## Table of maximum gap near the Fermi level and distance to the site's neighbours for point defects in crystals that contain fluorine

This table collects calculated maximum gap near the Fermi level and distance to the site's neighbours for 14 point defects in crystals that contain fluorine. The method throughout is PBEsol, and the program is VASP.

```
crystal	crystal structure	defect	max. gap near the Fermi level (eV)	mean distance to neighbours (Å)
CsCdF3	cubic perovskite	16.7% O	2.5	2.1989
CaF2	I4/mmm	12.5% O, −2% biaxial strain in the (001) plane	5.6	2.3612
KMgF3	cubic perovskite	Ga-doped, cell of 40 atoms	4.7	2.0855
CsCaF3	cubic perovskite	Sr-doped, cell of 35 atoms	6.9	2.3637
BaSrLi2F6	P4/mmm	25% Cd	3.0	2.4786
BaF2	fluorite	Y-doped, cell of 24 atoms	5.9	2.3126
Sr3AlO4F	I4/mcm	Ca-doped, cell of 36 atoms	4.2	2.7952
MnF2	P4_2/mnm	O-doped, cell of 24 atoms	1.4	1.9107
AlF3	ReO3 type	11.1% Zn	7.1	1.9347
KNaMg2F6	P4/mmm	Rb-doped, cell of 40 atoms	6.5	2.8481
YScF6	Fm-3m	Zr-doped, cell of 32 atoms	6.3	2.0854
ZrMnF6	Fm-3m	Sc-doped, cell of 32 atoms	2.0	2.0545
LiNbF6	R-3	Ta-doped, cell of 32 atoms	5.4	1.9107
MgF2	P4_2/mnm	O-doped, −1% biaxial strain in the (001) plane, cell of 24 atoms	4.9	2.0185
```

The maximum gap near the Fermi level does not follow the distance to the site's neighbours in any clear way across the crystals listed. Ga-doped KMgF3 and Sc-doped ZrMnF6 have nearly the same distance to the site's neighbours (2.0855 Å and 2.0545 Å), but clearly different maximum gaps near the Fermi level: 4.7 eV and 2.0 eV.